**Films with (110) faces that contain oxygen: minimum direct gap, electron affinity and surface energy**

The table lists the minimum direct gap, electron affinity and surface energy of 9 films with (110) faces that contain oxygen. All values were calculated with r2SCAN in VASP.

| crystal | crystal structure | film | minimum direct gap (eV) | electron affinity (eV) | surface energy (J/m²) |
|---|---|---|---|---|---|
| K2O(110) | antifluorite | 4.5 Å | 1.2 | 1.06 | 0.3 |
| MgZnO2(110) | P4/mmm | 8.5 Å | 3.3 | 2.76 | 0.9 |
| Sr2HfSiO6(110) | Fm-3m | 10.9 Å | 1.7 | 3.57 | 2.6 |
| Nb2O5(110) | C2/m | 7.3 Å | 3.6 | 3.96 | 0.7 |
| ZnO(110) | P4_2/mnm | 5.9 Å | 1.9 | 4.62 | 1.1 |
| SiGeO4(110) | I4_1md | 8.6 Å | 3.8 | 5.13 | 1.2 |
| HfSnO4(110) | I4_1md | 9.6 Å | 3.0 | 5.16 | 1.5 |
| GeO2(110) | rutile | 15.6 Å | 2.2 | 6.01 | 1.2 |
| SnO2(110) | rutile | 13.5 Å | 1.4 | 6.47 | 1.3 |

Surface energy and minimum direct gap show no clear relation in this table. The minimum direct gap of SiGeO4(110) is the largest in this set, at 3.8 eV. At the other end, K2O(110) has a minimum direct gap of 1.2 eV.